Table of mean nearest-neighbour distance and surface energy for films with (001) faces

The table lists the mean nearest-neighbour distance and surface energy of 14 films with (001) faces, all calculated with PBE in VASP.

```
crystal      crystal structure    film  mean nearest-neighbour distance (Å)  surface energy (J/m²)
In(001)                    fcc   9.5 Å                                3.364                  0.353
LaSb(001)            rock salt  13.1 Å                                3.231                  0.488
TaNb2(001)                Fmmm  14.0 Å                                2.806                  2.034
Pd(001)                    fcc   9.7 Å                                2.769                  1.516
Cu2Sb(001)              P4/nmm   6.1 Å                                2.625                  0.408
FeMo2(001)                Fmmm  19.3 Å                                2.590                  2.914
HfP(001)             rock salt  10.5 Å                                2.520                  0.787
HfC(001)             rock salt  16.3 Å                                2.283                  1.721
NiS2(001)                 Pnma   5.5 Å                                2.164                  0.253
Y2HfO5(001)               Cmcm   5.4 Å                                2.076                  1.300
Ti2N(001)               rutile   4.6 Å                                1.966                  2.581
HfTiO4(001)               P2/c   5.1 Å                                1.922                  1.050
ZnF2(001)               rutile   4.8 Å                                1.899                  0.669
SiGeO4(001)             P2_1/c   9.4 Å                                1.738                  1.386
```

No clear relation between the mean nearest-neighbour distance and the surface energy appears in this table. The mean nearest-neighbour distance hardly separates Cu2Sb(001) (2.625 Å) from FeMo2(001) (2.590 Å), yet the surface energy does, at 0.408 J/m² and 2.914 J/m².